Results for films that contain selenium, surface energy, band gap, ionisation energy and electron affinity

This table covers 8 films that contain selenium. For each, the surface energy, band gap, ionisation energy and electron affinity were computed with PBEsol. VASP was used.

```
crystal           crystal structure    film  surface energy (J/m²)  band gap (eV)  ionisation energy (eV)  electron affinity (eV)
Cd2TeSe(100)                 P4/nmm   4.2 Å                  0.338           0.52                     4.7                     4.1
LiGaSeS(100)                 Pmn2_1   3.9 Å                  0.260           2.38                     6.0                     3.6
Zn3BeSeS3(11-20)               P3m1   7.5 Å                  0.365           2.71                     6.0                     3.3
CdPbTeSe(11-20)                P3m1  11.6 Å                  0.177           1.15                     4.8                     3.7
MgSe(110)               zinc blende  16.8 Å                  0.505           2.65                     6.3                     3.7
Zn3SeS2(100)                   Imm2   9.6 Å                  0.476           2.18                     5.9                     3.7
Sn2PbSe3(11-20)               P-3m1   4.2 Å                  0.251           1.20                     4.7                     3.5
Pb2SeS(10-10)                  R-3m   4.9 Å                  0.332           1.15                     4.8                     3.6
```

A tendency is seen between ionisation energy and band gap. Where the ionisation energy is higher, the band gap is mostly larger too. CdPbTeSe(11-20) is an exception. Its ionisation energy is higher than that of Sn2PbSe3(11-20) (4.8 eV against 4.7 eV). Yet its band gap, 1.15 eV, is smaller than that of Sn2PbSe3(11-20), 1.20 eV. Of all entries, the band gap of Zn3BeSeS3(11-20) is largest (2.71 eV). That of Cd2TeSe(100) is smallest (0.52 eV). Averaged over the 3 crystals that contain lead, the band gap is 1.17 eV. Averaged over the others, it is 2.09 eV.